# Crystals of space group Cmcm compared by volume per atom, effective electron mass, band gap and formation energy

This table contains calculated values of volume per atom, effective electron mass, band gap and formation energy for 6 crystals of space group Cmcm. All calculations were done in VASP using PBEsol. The band gaps obtained with PBEsol are generally smaller than those from measurements.

```json
[
  {"crystal": "NbCrO4", "volume per atom (Å³)": 12.4, "electron mass (mₑ)": 0.81, "band gap (eV)": 0.683, "formation energy (eV/atom)": -2.33},
  {"crystal": "BaMg2S3", "volume per atom (Å³)": 25.3, "electron mass (mₑ)": 0.37, "band gap (eV)": 2.700, "formation energy (eV/atom)": -1.48},
  {"crystal": "Cs2PbO3", "volume per atom (Å³)": 22.1, "electron mass (mₑ)": 0.44, "band gap (eV)": 1.578, "formation energy (eV/atom)": -1.29},
  {"crystal": "K2PbO3", "volume per atom (Å³)": 18.7, "electron mass (mₑ)": 0.44, "band gap (eV)": 1.127, "formation energy (eV/atom)": -1.28},
  {"crystal": "Rb2PbO3", "volume per atom (Å³)": 20.2, "electron mass (mₑ)": 0.42, "band gap (eV)": 1.311, "formation energy (eV/atom)": -1.28},
  {"crystal": "Cu2AgBr3", "volume per atom (Å³)": 24.9, "electron mass (mₑ)": 0.28, "band gap (eV)": 0.840, "formation energy (eV/atom)": -0.29}
]
```

The effective electron mass and the volume per atom tend to change in opposite directions: crystals with a larger effective electron mass mostly have a smaller volume per atom. This does not hold for BaMg2S3 and Cu2AgBr3: BaMg2S3 has the larger effective electron mass of the two, 0.37 mₑ compared with 0.28 mₑ, while its volume per atom of 25.3 Å³ is larger than the 24.9 Å³ of Cu2AgBr3. With 0.81 mₑ, NbCrO4 has the largest effective electron mass in the table, while Cu2AgBr3 has the smallest, 0.28 mₑ. In the series K2PbO3 0.44 mₑ, Rb2PbO3 0.42 mₑ, Cs2PbO3 0.44 mₑ, one element is replaced by the next one down its group, but the effective electron mass does not change in one direction throughout.